This table holds mean nearest-neighbour distance and density for 15 crystals that contain gallium. The calculations used PET-MAD-S 1.6+D3(BJ) as implemented in UPET 0.3.1. Mean atomic masses come from the formulas, not from the calculations.

```json
[
  {"crystal": "Al3GaO6", "structure": "Cm", "mean nearest-neighbour distance (Å)": 1.792, "mean atomic mass (u)": 25, "density (g/cm³)": 4.3},
  {"crystal": "Ga7InN8", "structure": "P3m1", "mean nearest-neighbour distance (Å)": 1.951, "mean atomic mass (u)": 45, "density (g/cm³)": 6.3},
  {"crystal": "YAlGaN3", "structure": "Cm", "mean nearest-neighbour distance (Å)": 1.959, "mean atomic mass (u)": 38, "density (g/cm³)": 5.0},
  {"crystal": "AlGaIn2N4", "structure": "Cm", "mean nearest-neighbour distance (Å)": 1.968, "mean atomic mass (u)": 48, "density (g/cm³)": 6.1},
  {"crystal": "Sc2Al3GaN6", "structure": "Cm", "mean nearest-neighbour distance (Å)": 2.044, "mean atomic mass (u)": 27, "density (g/cm³)": 4.8},
  {"crystal": "Sc2AlGaIn2N6", "structure": "Pmm2", "mean nearest-neighbour distance (Å)": 2.135, "mean atomic mass (u)": 42, "density (g/cm³)": 6.4},
  {"crystal": "Al2GaAsP2", "structure": "P3m1", "mean nearest-neighbour distance (Å)": 2.370, "mean atomic mass (u)": 43, "density (g/cm³)": 3.4},
  {"crystal": "Al2GaInSe6", "structure": "Cm", "mean nearest-neighbour distance (Å)": 2.422, "mean atomic mass (u)": 71, "density (g/cm³)": 4.3},
  {"crystal": "Al4GaInAs6", "structure": "C222", "mean nearest-neighbour distance (Å)": 2.461, "mean atomic mass (u)": 62, "density (g/cm³)": 4.4},
  {"crystal": "Al2Ga8Sb6AsP3", "structure": "P1", "mean nearest-neighbour distance (Å)": 2.481, "mean atomic mass (u)": 76, "density (g/cm³)": 5.0},
  {"crystal": "ScAlGa2Se6", "structure": "R3", "mean nearest-neighbour distance (Å)": 2.517, "mean atomic mass (u)": 69, "density (g/cm³)": 5.3},
  {"crystal": "AlGaIn4Sb2As4", "structure": "C2", "mean nearest-neighbour distance (Å)": 2.587, "mean atomic mass (u)": 92, "density (g/cm³)": 5.4},
  {"crystal": "GaSb", "structure": "wurtzite", "mean nearest-neighbour distance (Å)": 2.642, "mean atomic mass (u)": 96, "density (g/cm³)": 5.6},
  {"crystal": "AlGa2Sb3", "structure": "Cc", "mean nearest-neighbour distance (Å)": 2.648, "mean atomic mass (u)": 89, "density (g/cm³)": 5.1},
  {"crystal": "Al4GaSb5", "structure": "R3m", "mean nearest-neighbour distance (Å)": 2.657, "mean atomic mass (u)": 79, "density (g/cm³)": 4.5}
]
```

Across the table, the density ranges from 3.4 g/cm³ for Al2GaAsP2 to 6.4 g/cm³ for Sc2AlGaIn2N6. The density and the mean atomic mass show no clear relation in this table. Of the crystals, 5 contain nitrogen. Their mean density is 5.7 g/cm³, against 4.7 g/cm³ for the others.